**The bulk modulus, minimum direct gap and Young's modulus of some crystals that contain selenium**

For 14 crystals that contain selenium, we worked out the bulk modulus, minimum direct gap and Young's modulus. The method was PBE+D3(BJ), and the program was the unnamed code. The table shows the values. The mean atomic mass follows from the formula alone. It is not a result of the calculations.

\begin{tabular}{lrrrrr}
\hline
crystal & structure & bulk modulus (GPa) & mean atomic mass (u) & minimum direct gap (eV) & Young's modulus (GPa) \\
\hline
Ge2SnSe3S3 & P31m & 38.0 & 66.3 & 0.69 & 55.90 \\
In4TeSe2S & P3m1 & 26.7 & 97.1 & 0.26 & 37.02 \\
ZrHf2Se6 & P-3m1 & 35.8 & 102.4 & 1.01 & 64.09 \\
NaAsSe2 & R-3m & 47.1 & 64.0 & 1.35 & 74.01 \\
GaSe & P-6m2 & 30.9 & 74.3 & 0.80 & 48.19 \\
Al2GaInTeSe3 & Cm & 27.8 & 75.4 & 1.15 & 40.86 \\
WMoTe2Se2 & P-6m2 & 53.2 & 115.5 & 0.53 & 101.40 \\
HfSe2 & P2\_1/c & 63.1 & 112.1 & 0.84 & 95.45 \\
ZnSe & P4/nmm & 28.8 & 72.2 & 1.56 & 48.79 \\
HfSe2 & Pca2\_1 & 82.1 & 112.1 & 1.11 & 97.70 \\
FeSe2 & Pnnm & 131.3 & 71.3 & 0.92 & 240.34 \\
W2Mo2TeSe7 & P3m1 & 55.7 & 103.3 & 0.98 & 102.10 \\
Al2SeS2 & P-3m1 & 36.9 & 39.4 & 0.47 & 51.74 \\
Mo2Te3Se & P3m1 & 50.1 & 108.9 & 0.91 & 94.13 \\
\hline
\end{tabular}

In the table, the bulk modulus ranges from 26.7 GPa for In4TeSe2S to 131.3 GPa for FeSe2. So FeSe2 has the highest bulk modulus and In4TeSe2S the lowest bulk modulus. The bulk modulus and the Young's modulus tend to rise together. A crystal with a higher bulk modulus usually has a higher Young's modulus too. HfSe2 (P2_1/c) does not fit the trend when compared with WMoTe2Se2. It has the higher bulk modulus of the two (63.1 GPa and 53.2 GPa). However, its Young's modulus is lower (95.45 GPa and 101.40 GPa). HfSe2 (Pca2_1) and W2Mo2TeSe7 do not follow the trend either. The Young's modulus of HfSe2 (Pca2_1) (97.70 GPa) is lower than the Young's modulus of W2Mo2TeSe7 (102.10 GPa). This is even though the bulk modulus of HfSe2 (Pca2_1) (82.1 GPa) is higher than that of W2Mo2TeSe7 (55.7 GPa).